### Density of states near the Fermi level and work function for films with (110) faces

Here we look at 8 films with (110) faces. Their density of states near the Fermi level and work function were calculated with BLYP, using SIESTA 5.4.2, and are collected in the table. The structures were not relaxed with the same method: that step was done earlier with PBE.

```
crystal         crystal structure   film  DOS within 0.2 eV of the Fermi level (states/eV per atom)  work function (eV)
HfTaC2(110)                P4/mmm  9.1 Å                                                        0.2                2.92
MnPtSb(110)          half-Heusler  8.8 Å                                                        0.3                4.04
Al3NiCuIr(110)               P4mm  4.2 Å                                                        0.5                4.24
ScHfCo2(110)              Heusler  8.9 Å                                                        0.7                3.10
Al4W(110)                    I4/m  4.6 Å                                                        0.8                3.32
Fe2CoPd(110)               P4/mmm  7.8 Å                                                        0.9                4.04
Fe4Co(110)                   I4/m  4.5 Å                                                        1.2                3.33
CrCo2Si(110)              Heusler  4.0 Å                                                        1.2                3.98
```

Knowing the density of states near the Fermi level of a crystal here tells us little about its work function. The largest work function in the table is that of Al3NiCuIr(110), at 4.24 eV. At the other end stands HfTaC2(110), with 2.92 eV.